Using VASP 6.6.1 with PBEsol, the Fermi velocity, mean nearest-neighbour distance, c-axis product of resistivity and mean free path and Drude plasma energy were calculated for 7 crystals of space group I4/mmm, and the results are gathered in the table.

```
crystal  mean Fermi velocity (×10⁵ m/s)  mean nearest-neighbour distance (Å)  c-axis product of resistivity and mean free path (×10⁻¹⁶ Ω m²)  Drude plasma energy (eV)
Cu3Au                            10.294                                 2.63                                                           7.382                      8.05
Fe2PdPt                           4.476                                 2.65                                                          10.184                      6.16
NbSi2                             6.808                                 2.67                                                          15.121                      5.34
PdPt2                             3.419                                 2.75                                                           4.078                      7.69
Au3Pd                             9.147                                 2.83                                                           9.773                      7.19
Zr2Zn                             3.326                                 2.89                                                          11.753                      4.46
Zr3In                             3.121                                 3.06                                                          20.521                      3.90
```

The Drude plasma energy and the c-axis product of resistivity and mean free path tend to run counter to each other, with a higher Drude plasma energy generally accompanied by a smaller c-axis product of resistivity and mean free path. Not every crystal follows this pattern. Compare Cu3Au and PdPt2, whose Drude plasma energy values are 8.05 eV and 7.69 eV, respectively. Although the Drude plasma energy of Cu3Au is higher, its c-axis product of resistivity and mean free path (7.382 ×10⁻¹⁶ Ω m²) is larger than that of PdPt2 (4.078 ×10⁻¹⁶ Ω m²). Among these crystals, Cu3Au has the highest Drude plasma energy at 8.05 eV, while Zr3In has the lowest at 3.90 eV. The 3 crystals that contain palladium have a mean Drude plasma energy of 7.01 eV, compared with 5.44 eV for the rest.